The change in volume per atom and distance to the site's neighbours of 12 point defects in crystals that contain copper follow. They were calculated with UPET, using PET-OMat-S.

| crystal | crystal structure | defect | change in volume (%) | mean distance to neighbours (Å) |
|---|---|---|---|---|
| CuO | zinc blende | 12.5% N | -1.065 | 1.85 |
| Cu5AuSn2 | Amm2 | 12.5% As | -0.872 | 2.81 |
| CuBr | zinc blende | Ni-doped, cell of 32 atoms | -0.400 | 2.43 |
| AlCuSeS | Cm | As-doped, −2.25% biaxial strain in the (11-20) plane, cell of 36 atoms | -0.189 | 2.42 |
| CuSbS2 | Pnma | W-doped, cell of 32 atoms | -0.023 | 2.38 |
| Co3Cu | P-6m2 | 16.7% Ni | 0.035 | 2.48 |
| BaCu | P6_3/mmc | 6.25% Pd | 1.151 | 2.64 |
| Li2CuO2 | Immm | Fe-doped, cell of 25 atoms | 1.243 | 2.03 |
| Cu | fcc | 3.7% Ag | 2.008 | 2.61 |
| CuAgSn | I4/mmm | 25% Au | 3.502 | 2.90 |
| Cu2O | Pn-3m | 12.5% Mg | 3.650 | 1.93 |
| CuRh2S4 | spinel | Sb-doped, cell of 28 atoms | 4.866 | 2.55 |

Of all entries, Sb-doped CuRh2S4 has the largest change in volume per atom: 4.866 %. At the other end is CuO with 12.5% N, with -1.065 %. The change in volume per atom does not predict the distance to the site's neighbours here. No clear tendency is visible.